### Formation energy, band gap, maximum zone-centre phonon frequency without LO shift and minimum optical phonon frequency of crystals that contain oxygen: calculated values

Listed below are 14 crystals that contain oxygen with their formation energy, band gap, maximum zone-centre phonon frequency without LO shift and minimum optical phonon frequency. These are calculated values, obtained with PBEsol in the unnamed code.

| crystal | structure | formation energy (eV/atom) | band gap (eV) | max. phonon at Γ, no LO shift (cm⁻¹) | min. optical phonon at Γ (cm⁻¹) |
|---|---|---|---|---|---|
| WMoO6 | P4/n | -2.079 | 0.8 | 1034.06 | -186 |
| YTa3O9 | Pnma | -3.098 | 2.8 | 893.11 | 43 |
| BaCaTi2O6 | R3m | -3.194 | 2.3 | 812.17 | -123 |
| LuYZr2O7 | Imma | -3.508 | 2.4 | 772.25 | -30 |
| CaGeCO | P3m1 | 0.012 | 0.0 | 770.74 | -189 |
| MgSc2ZrO6 | P4/mmm | -2.614 | 0.0 | 759.84 | -291 |
| Ba3HfTi2O9 | Cmmm | -3.282 | 2.1 | 754.89 | -259 |
| ZnAlNO | Pca2_1 | -1.523 | 2.2 | 742.09 | 121 |
| GaInCu2O4 | P-3m1 | -1.216 | 0.5 | 722.80 | 43 |
| Zn2AlInO5 | P6_3/mmc | -1.951 | 1.6 | 717.24 | 38 |
| Rb2PbO3 | Cmcm | -1.243 | 1.3 | 599.82 | -73 |
| NiAuO2 | R-3m | -0.597 | 0.0 | 569.88 | 119 |
| MgHgO2 | P3m1 | -1.395 | 0.0 | 562.55 | 35 |
| VPbO2 | R-3m | -1.612 | 0.0 | 477.25 | 33 |

There is a general tendency for the band gap to be smaller where the formation energy is higher. For Rb2PbO3 and MgSc2ZrO6 the tendency is reversed. The formation energy is -1.243 eV/atom for Rb2PbO3 and -2.614 eV/atom for MgSc2ZrO6, while the band gap is 1.3 eV and 0.0 eV, so that the band gap of Rb2PbO3 is larger despite its higher formation energy. In the table of phonon frequencies, a negative value should be read as an imaginary frequency. It indicates that the structure is not stable in this form.